## Results for crystals of space group R-3m: density, volume per atom and formation energy

The table lists the density, volume per atom and formation energy of 16 crystals of space group R-3m, calculated with PBEsol in VASP 6.6.1. The mean atomic mass is not a calculated result. It follows from the chemical formula.

```
crystal     density (g/cm³)  volume per atom (Å³)  mean atomic mass (u)  formation energy (eV/atom)
CoNiMo2Si2             7.12                 14.21                 60.95                       0.039
Al4As3                 4.24                 18.62                 47.53                      -0.166
InAgSe2                7.28                 21.71                 95.16                      -0.326
Na3LiO2                1.64                 18.17                 17.98                      -1.142
InAgCl2                4.97                 24.51                 73.40                      -0.578
Ti2VMn4W               9.21                 12.40                 68.78                      -0.302
CuSbSe2                6.93                 20.56                 85.81                      -0.135
Ni2PI                  7.33                 15.58                 68.81                      -0.201
Ta4VC5                13.13                 10.55                 83.48                      -0.619
ZrAlN2                 5.98                 10.14                 36.55                      -1.475
Zr2AlN                 5.75                 16.12                 55.86                      -1.174
Rb4Au7Sn2              8.40                 29.76                150.62                      -0.290
CoRuMo4                9.46                 15.91                 90.63                       0.712
HfMoC2                11.22                 11.04                 74.62                      -0.544
ScTaS2O2               6.16                 14.46                 53.67                      -1.789
Na2VMn3O8              4.33                 10.68                 27.84                      -1.887
```

The density and the mean atomic mass tend to rise together. Where the density is higher, the mean atomic mass is mostly higher. One exception is Ti2VMn4W against CuSbSe2: Ti2VMn4W has the higher density (9.21 g/cm³ against 6.93 g/cm³), yet its mean atomic mass is lower (68.78 u against 85.81 u). Volume per atom: 20.56 Å³ for CuSbSe2, 12.40 Å³ for Ti2VMn4W. This explains why CuSbSe2 is less dense than Ti2VMn4W despite its heavier atoms, as density equals mean atomic mass over volume per atom.